The table lists 17 crystals that contain fluorine together with their Young's modulus and elastic constant C33. All values were calculated with PBE in VASP.

```
crystal           Young's modulus (GPa)  C33 (GPa)
Tl2SnF6 (P-3m1)                      18       31.9
KYF4 (R-3m)                          67       70.2
TiTl2F6 (P-3m1)                      17       31.2
NaLi2F3 (I4/mmm)                     81      105.6
SrCa2F6 (I4/mmm)                     90      142.3
BaPbF4 (R-3m)                        60       89.6
CsAgF2 (P4/mmm)                      29       60.0
BaNaGaF6 (P312)                      54       63.9
CsNaF2 (R-3m)                        30       51.9
Hg2SnF6 (P-31m)                      35       46.6
BaZnAsF (P4/nmm)                     61       67.8
LaOF (R-3m)                         128      156.3
Cs2ClF (R-3m)                        18       25.3
BaSrF4 (R-3m)                        68       95.1
Ag2ClF (P4/mmm)                      17       89.0
Pb2BrClF2 (P4mm)                     38       31.1
ZnF2 (rutile)                        92      179.8
```

A tendency appears when we sort by the elastic constant C33. As the elastic constant C33 becomes higher, the Young's modulus mostly becomes higher. An example against the trend is Ag2ClF compared with Pb2BrClF2. With 89.0 GPa against 31.1 GPa, Ag2ClF has the higher elastic constant C33. Its Young's modulus, however, is lower: 17 GPa against 38 GPa. Of the crystals in the table, 3 contain caesium. Their average elastic constant C33 is 45.7 GPa. For the remaining crystals the average is 85.7 GPa.